Table of band gap and ionisation energy for films with (100) faces that contain nitrogen

This entry collects band gap and ionisation energy for 12 films with (100) faces that contain nitrogen. The values come from PBE calculations carried out in Quantum ESPRESSO. Structural relaxation was carried out separately, with PBEsol, before these values were calculated.

```
crystal,crystal structure,film,band gap (eV),ionisation energy (eV)
YSc4N5(100),C2/m,9.3 Å,0.641,3.8
Sc2AlN3(100),C2/m,9.2 Å,0.831,4.1
NaLiAsPN4(100),I-4,12.4 Å,1.189,4.5
Si2Ge2SbN3O2(100),–,"10 Å, Sb at the surface",1.137,4.5
Si2Ge2AsN3O2(100),–,"10 Å, As at the surface",1.461,5.3
AlB2N3(100),I-4m2,8.1 Å,1.478,5.4
ZnGeN2(100),Pna2_1,8.2 Å,1.204,5.5
ZnSiN2(100),Pna2_1,13.1 Å,2.121,5.5
Si2Ge2PN3O2(100),–,"10 Å, P at the surface",1.965,5.7
GaAlN2(100),Pmn2_1,9.4 Å,2.457,5.9
Si2CN4(100),Aea2,13.8 Å,3.775,6.6
SiGeN2O(100),–,"10 Å, N at the surface",2.925,6.7
```

As a rule, though not always, a larger band gap comes with a higher ionisation energy. AlB2N3(100) does not follow this pattern: its band gap is larger than that of ZnGeN2(100) (1.478 eV against 1.204 eV), yet its ionisation energy is lower (5.4 eV against 5.5 eV). Crystals that contain silicon, of which there are 6, have a mean ionisation energy of 5.7 eV. The rest average 4.9 eV. The ionisation energy is highest for SiGeN2O(100), at 6.7 eV, and lowest for YSc4N5(100), at 3.8 eV.